### Films that contain manganese compared by surface energy, electron affinity, maximum atomic spin moment and band gap

I run PBEsol calculations in VASP for 8 films that contain manganese, and the table shows the resulting surface energy, electron affinity, maximum atomic spin moment and band gap.

\begin{tabular}{lrrrrrr}
\hline
crystal & crystal structure & film & surface energy (J/m²) & electron affinity (eV) & max. spin moment of an atom (μB) & band gap (eV) \\
\hline
K2MnF4(001) & I4/mmm & 6.6 Å & 0.228 & 1.10 & 4.53 & 0.92 \\
LiMnPO4(100) & I-4 & 4.8 Å & 0.413 & 2.40 & 4.40 & 2.19 \\
Ca2Ti2MnO8(110) & C2/m & 10.4 Å & 0.954 & 3.65 & 2.68 & 1.76 \\
MnZnTe2(11-20) & R3m & 4.3 Å & 0.316 & 4.26 & 4.27 & 0.51 \\
Mn3Cd2Te5(11-20) & R3m & 4.5 Å & 0.303 & 4.26 & 4.30 & 0.34 \\
MnWO4(001) & P2/c & 10.0 Å & 1.112 & 4.45 & 4.36 & 0.88 \\
MnZnCl2F2(100) & Cmmm & 10.2 Å & 0.236 & 5.20 & 4.41 & 0.77 \\
MnO2(001) & Pnma & 7.0 Å & 0.724 & 6.05 & 2.80 & 0.33 \\
\hline
\end{tabular}

I see a tendency for the electron affinity to be smaller in crystals whose band gap is larger. MnZnCl2F2(100) and Mn3Cd2Te5(11-20) go against this: MnZnCl2F2(100) has the larger band gap (0.77 eV against 0.34 eV), yet its electron affinity is larger, 5.20 eV against 4.26 eV. The crystals that contain oxygen (4 of them) have a mean band gap of 1.29 eV, the others one of 0.64 eV. The band gap is largest for LiMnPO4(100), at 2.19 eV, and smallest for MnO2(001), at 0.33 eV.